# Log entry: band gaps of crystals that contain oxygen

The numbers in this table are calculated, not measured: band gaps for 10 crystals that contain oxygen, from LAK runs in VASP. Before these calculations, all structures had been relaxed with r2SCAN. The mean atomic mass is not a calculated result. It follows directly from the formula.

| crystal | mean atomic mass (u) | band gap (eV) |
|---|---|---|
| In4TeSeO4 (Cmmm) | 73.0 | 0.000 |
| Ba3Sr2CaO6 (P-62m) | 60.3 | 3.219 |
| Ba2ZrRuO6 (P4/mmm) | 56.3 | 0.000 |
| Ba2YNbO6 (Fm-3m) | 55.2 | 3.669 |
| HfVO4 (P2_12_12) | 48.9 | 0.000 |
| NbInO4 (P2/c) | 45.3 | 3.930 |
| Zr2HfSiO8 (Amm2) | 43.1 | 4.257 |
| GaSbO4 (C2/m) | 42.6 | 2.416 |
| KAsCO (R3m) | 35.5 | 2.905 |
| YTiAl2O6 (R3) | 28.7 | 0.965 |

In this table, mean atomic mass and band gap don't show any clear relation.